The following table summarizes the band gap and effective hole mass of 12 crystals that contain nitrogen, as calculated with GPAW at the WC level. The structures used here were obtained from a preceding relaxation with r2SCAN. The mean atomic mass in the table is not a result of the calculations but follows directly from the chemical formula.

| crystal | structure | mean atomic mass (u) | band gap (eV) | hole mass (mₑ) |
|---|---|---|---|---|
| KTeCN | Pbcm | 48.18 | 2.8 | 1.60 |
| Ga3InN4 | P3m1 | 47.50 | 0.7 | 0.38 |
| YGa5N6 | P-3m1 | 43.46 | 0.5 | 1.01 |
| Ge2N2O | Cmc2_1 | 37.85 | 2.9 | 1.45 |
| Sc3Al2InN6 | P-1 | 32.31 | 1.4 | 0.49 |
| MgGeN2 | I-42d | 31.24 | 2.7 | 0.54 |
| Sc5AlN6 | R32 | 27.98 | 0.6 | 0.38 |
| Sc3Al3GaBN8 | Pm | 25.53 | 2.3 | 1.60 |
| Sc3Al3B2N8 | Pm | 21.84 | 2.0 | 1.45 |
| Si3N4 | P6_3/m | 20.04 | 4.2 | 1.00 |
| Si2N2O | Cmc2_1 | 20.04 | 5.1 | 2.32 |
| B2PN | Pmn2_1 | 16.65 | 0.4 | 0.37 |

On the whole, crystals with a larger effective hole mass are found to have a larger band gap. An exception is found for Sc3Al3GaBN8 and Si3N4. The effective hole mass of Sc3Al3GaBN8 is larger (1.60 mₑ against 1.00 mₑ), yet its band gap is smaller (2.3 eV against 4.2 eV).

For YGa5N6 and Si3N4, the effective hole mass is practically identical, at 1.01 mₑ and 1.00 mₑ, whereas the band gap differs markedly, at 0.5 eV and 4.2 eV. Among the crystals considered, Si2N2O has the largest effective hole mass, at 2.32 mₑ, while the smallest effective hole mass, 0.37 mₑ, is obtained for B2PN.